All the values in the table below come from calculations, not measurements: PBE in Quantum ESPRESSO was used to work out the minimum direct gap, surface energy and ionisation energy of 7 films with (11-20) faces that contain phosphorus.

| crystal | crystal structure | film | minimum direct gap (eV) | surface energy (J/m²) | ionisation energy (eV) |
|---|---|---|---|---|---|
| CdSnSbP(11-20) | R3m | 8.7 Å | 0.63 | 0.4 | 4.9 |
| Al2In3P5(11-20) | R3m | 6.1 Å | 0.77 | 0.7 | 5.4 |
| In5AsP4(11-20) | R3m | 6.4 Å | 0.92 | 0.6 | 5.2 |
| Al2SbP(11-20) | R3m | 16.6 Å | 0.98 | 0.5 | 4.7 |
| AlIn4As3P2(11-20) | R3m | 8.5 Å | 1.11 | 0.5 | 5.1 |
| BP(11-20) | wurtzite | 14.4 Å | 1.33 | 1.6 | 5.2 |
| Al2InP3(11-20) | P3m1 | 4.0 Å | 2.24 | 0.6 | 5.9 |

Of the crystals in the table, BP(11-20) has the highest surface energy, at 1.6 J/m², and CdSnSbP(11-20) has the lowest, at 0.4 J/m². There is a tendency here: the higher the ionisation energy, the higher the surface energy. It does not hold for every pair. Compare Al2InP3(11-20) with BP(11-20). Although Al2InP3(11-20) has the higher ionisation energy of the two (5.9 eV and 5.2 eV), its surface energy of 0.6 J/m² is lower than the 1.6 J/m² of BP(11-20).